For 6 crystals of space group P4/mmm that contain bismuth, the mean nearest-neighbour distance, density of states near the Fermi level and density given here were calculated with SCAN, using VASP 6.6.1.

| crystal | mean nearest-neighbour distance (Å) | DOS within 0.2 eV of the Fermi level (states/eV per atom) | density (g/cm³) |
|---|---|---|---|
| AlTlBi2 | 3.3651 | 0.46 | 9.516 |
| NaBi | 3.3893 | 0.35 | 6.947 |
| InTlBi2 | 3.3821 | 0.49 | 10.060 |
| Ba2NbBiO6 | 2.2656 | 0.12 | 7.019 |
| GaTlBi2 | 3.3397 | 0.42 | 9.966 |
| TlAuBi2 | 3.3550 | 0.48 | 12.637 |

At 0.49 states/eV per atom, the density of states near the Fermi level of InTlBi2 is the highest listed here. The lowest value, 0.12 states/eV per atom, is that of Ba2NbBiO6. Taken as a whole, the table shows a tendency for the density of states near the Fermi level to be higher in crystals whose density is higher. For Ba2NbBiO6 (density 7.019 g/cm³, density of states near the Fermi level 0.12 states/eV per atom) and NaBi (density 6.947 g/cm³, density of states near the Fermi level 0.35 states/eV per atom), the tendency fails: the higher density belongs to Ba2NbBiO6, yet its density of states near the Fermi level is lower.